Distance to the site's neighbours, substitution energy and maximum atomic spin moment across phosphorus-doped crystals

This entry records distance to the site's neighbours, substitution energy and maximum atomic spin moment for 18 phosphorus-doped crystals. None of the values are measured: each comes from an HSE06 calculation in the unnamed code.

| crystal | crystal structure | defect | mean distance to neighbours (Å) | substitution energy (eV) | max. spin moment of an atom (μB) |
|---|---|---|---|---|---|
| LaCO | C2/m | P-doped, cell of 24 atoms | 1.612 | 1.4 | 0.22 |
| ZnGa2S4 | P-42m | P-doped, cell of 28 atoms | 2.340 | 2.0 | 0.47 |
| In2SeS2 | I4_1md | P-doped, cell of 40 atoms | 2.533 | 2.2 | 0.48 |
| ZnTe | zinc blende | P-doped, cell of 32 atoms | 2.782 | 4.3 | 0.43 |
| GeO2 | P4_12_12 | P-doped, cell of 24 atoms | 2.280 | 4.4 | 0.49 |
| Ca2SnO4 | Pbam | P-doped, cell of 28 atoms | 2.605 | 6.1 | 0.53 |
| Sr3V2O8 | R-3m | P-doped, cell of 52 atoms | 2.228 | 6.2 | 0.42 |
| YCuO2 | R-3m | P-doped, cell of 52 atoms | 2.009 | 6.3 | 0.28 |
| LiNbO3 | R-3 | P-doped, cell of 40 atoms | 2.598 | 6.4 | 0.45 |
| Ti4Bi2O11 | C2/m | P-doped, cell of 34 atoms | 2.198 | 6.9 | 0.28 |
| LuVO4 | I4_1/amd | P-doped, cell of 36 atoms | 2.105 | 7.0 | 0.37 |
| MgMoO4 | C2/m | P-doped, cell of 48 atoms | 2.242 | 7.3 | 0.41 |
| YGaO3 | P6_3cm | P-doped, cell of 30 atoms | 2.166 | 7.4 | 0.30 |
| TiO2 | I4_1/amd | P-doped, cell of 30 atoms | 2.355 | 7.4 | 0.46 |
| Sr3Al2O6 | I4/mmm | P-doped, cell of 44 atoms | 2.240 | 7.7 | 0.44 |
| LiTaO3 | R3c | P-doped, cell of 40 atoms | 2.427 | 7.7 | 0.42 |
| Ca2Ta2O7 | Fd-3m | P-doped, cell of 44 atoms | 2.381 | 8.3 | 0.46 |
| Sr2TiO4 | I4/mmm | P-doped, cell of 35 atoms | 2.372 | 8.3 | 0.31 |

Of the crystals listed, P-doped ZnTe has the largest distance to the site's neighbours, at 2.782 Å, whilst P-doped LaCO has the smallest, at 1.612 Å. Maximum atomic spin moment and distance to the site's neighbours broadly go together here: a larger maximum atomic spin moment usually comes with a larger distance to the site's neighbours. Compare P-doped GeO2 and P-doped ZnTe. Although P-doped GeO2 has the larger maximum atomic spin moment (0.49 μB, with 0.43 μB for P-doped ZnTe), its distance to the site's neighbours is smaller, at 2.280 Å against 2.782 Å. Averaged over the 15 crystals that contain oxygen, the distance to the site's neighbours is 2.255 Å. For the remainder the average is 2.552 Å.

Defect energies are given for neutral defects, with atoms exchanged with the pure elements.